For 9 crystals that contain bromine, the effective hole mass, electronic permittivity, bulk modulus and static permittivity were calculated with PBE+D3(BJ) in VASP 6.6.1 and collected in the table below.

```
crystal     structure  hole mass (mₑ)  electronic relative permittivity  bulk modulus (GPa)  static relative permittivity
Au4BrCl3         Imm2             0.4                              5.59               19.52                             6
Al2Se2BrCl       Pmm2             0.5                              5.62               30.01                            14
Mg2BrCl3         P3m1             0.9                              3.03               21.89                             6
CdHgBr4          C2/m             1.0                              4.65               19.25                            10
ScAgBr4          P2/m             1.0                              4.57               16.72                             9
Bi4Br3ClO4       I4mm             1.1                              6.58               42.19                            41
BiSbBr2O2        Imma             1.3                              6.95               40.36                            58
Ca2BrCl3         P3m1             1.4                              2.91               17.01                             5
Be2Br3Cl           Cm             3.3                              2.99               10.50                             4
```

- No crystal in the table exceeded Bi4Br3ClO4 in bulk modulus, which came to 42.19 GPa, and none fell below Be2Br3Cl, at 10.50 GPa.
- A higher bulk modulus mostly went together with a higher electronic permittivity.
- Compared with CdHgBr4, Mg2BrCl3 had a higher bulk modulus, 21.89 GPa against 19.25 GPa, but a lower electronic permittivity, 3.03 against 4.65, contrary to the tendency.

The calculations did not settle whether each of these crystals can be made. Some of them exist only on paper.